We calculated the density, bulk modulus, longitudinal speed of sound and Poisson's ratio of 9 crystals that contain vanadium with SevenNet-0, using SevenNet. The values are collected below.

| crystal | density (g/cm³) | bulk modulus (GPa) | longitudinal speed of sound (km/s) | Poisson's ratio |
|---|---|---|---|---|
| VW7N8 (P3m1) | 14.79 | 392 | 6.12 | 0.3587 |
| VCr2N3 (P-6m2) | 6.44 | 358 | 8.78 | 0.3680 |
| ZrTiVN3 (P-3m1) | 6.26 | 238 | 7.41 | 0.3507 |
| ZrHfVO6 (P3m1) | 7.33 | 218 | 6.67 | 0.3348 |
| HfTi2VO8 (Cm) | 4.86 | 155 | 6.72 | 0.3594 |
| ZrVSi4 (P2/c) | 4.78 | 152 | 6.61 | 0.3713 |
| Hf2V (P-6m2) | 11.56 | 106 | 3.39 | 0.4090 |
| Mg2V2O7 (C2/m) | 3.14 | 96 | 6.72 | 0.3406 |
| V2ZnCdO7 (C2) | 4.32 | 91 | 5.07 | 0.4233 |

Sorting by density roughly sorts by bulk modulus too: a higher density mostly goes with a higher bulk modulus. Hf2V goes against this tendency. Its density is higher than that of ZrTiVN3 (11.56 g/cm³ against 6.26 g/cm³), yet its bulk modulus is lower (106 GPa against 238 GPa). The 4 crystals that contain oxygen have a mean density of 4.91 g/cm³, the others one of 8.77 g/cm³.